Crystals that contain strontium: volume per atom and band gap on the k-point mesh

The following table contains calculated values of volume per atom and band gap on the k-point mesh for 10 crystals that contain strontium. The calculations were carried out in VASP 6.6.1 with PBE+U. Zero stands for any gap under 0.1 eV.

| crystal | volume per atom (Å³) | gap on the k-point mesh (eV) |
|---|---|---|
| SrGd2O4 (Pnma) | 15.59 | 3.6 |
| SrLaCrO4 (P2_12_12_1) | 14.60 | 2.2 |
| SrV3Mn4O12 (R-3) | 10.86 | 0.0 |
| Sr4Co6WO16 (Fmm2) | 17.37 | 1.2 |
| Sr3V4CdO12 (P4/mmm) | 11.89 | 0.3 |
| SrTmMnO4 (Pbcn) | 12.97 | 0.3 |
| SrGdBrO2 (Cmcm) | 22.58 | 2.5 |
| Sr4Tm2Fe7O15 (Cmmm) | 13.64 | 0.1 |
| SrYV2O6 (Pmn2_1) | 11.85 | 0.0 |
| Sr4NbCoO8 (Cmmm) | 13.86 | 1.7 |

A larger volume per atom mostly goes with a larger band gap on the k-point mesh in this table, but not in every case. An exception to this tendency is formed by Sr4Co6WO16 and SrLaCrO4. The volume per atom of Sr4Co6WO16 is larger (17.37 Å³ against 14.60 Å³), yet its band gap on the k-point mesh (1.2 eV) is smaller than that of SrLaCrO4 (2.2 eV). Clearly different values of band gap on the k-point mesh are obtained for Sr4Tm2Fe7O15 (0.1 eV) and Sr4NbCoO8 (1.7 eV), even though their volume per atom is nearly the same (13.64 Å³ and 13.86 Å³).

Calculations like these are not able to show that every one of these crystals can be made. A number of them exist only on paper.